For 16 crystals of three elements, the formation energies below were calculated with PBEsol in VASP. Mean atomic mass comes from the formula, not from the calculations.

```
crystal      structure  formation energy (eV/atom)  mean atomic mass (u)
VBO3              R-3c                     -2.3943                 21.95
Ag3AuS2           Ibam                      0.0806                 97.45
ZrPdP2          P4/nmm                     -0.9311                 64.90
HfSnO4          P4/mmm                     -2.5500                 60.20
Ti2TaRu3        P4/mmm                     -0.6098                 96.65
TaRuSb    half-Heusler                     -0.3628                134.59
LiAg2Cl6          P321                     -0.6020                 48.38
Cu2AuSn3      P6_3/mmc                     -0.1325                113.37
Sn2Pb3S7        I4/mmm                     -0.2375                 90.29
TaAlO4            P2/c                     -3.0276                 45.32
TiWO4             Pmma                     -2.4858                 49.28
In4Ag3Sn            Pm                      0.0056                112.70
Cu2AuSn           Cmcm                     -0.0543                110.69
Al3NiRu           I4mm                     -0.6117                 48.14
Ge4TeS3          Pm-3m                     -0.1327                 64.29
Cu2PI             R-3m                      0.0613                 71.24
```

- Mean atomic mass and formation energy mostly rise together here.
- One exception: TaRuSb has a higher mean atomic mass than Cu2PI (134.59 u against 71.24 u), while its formation energy is lower (-0.3628 eV/atom against 0.0613 eV/atom).
- The highest formation energy belongs to Ag3AuS2, the lowest to TaAlO4.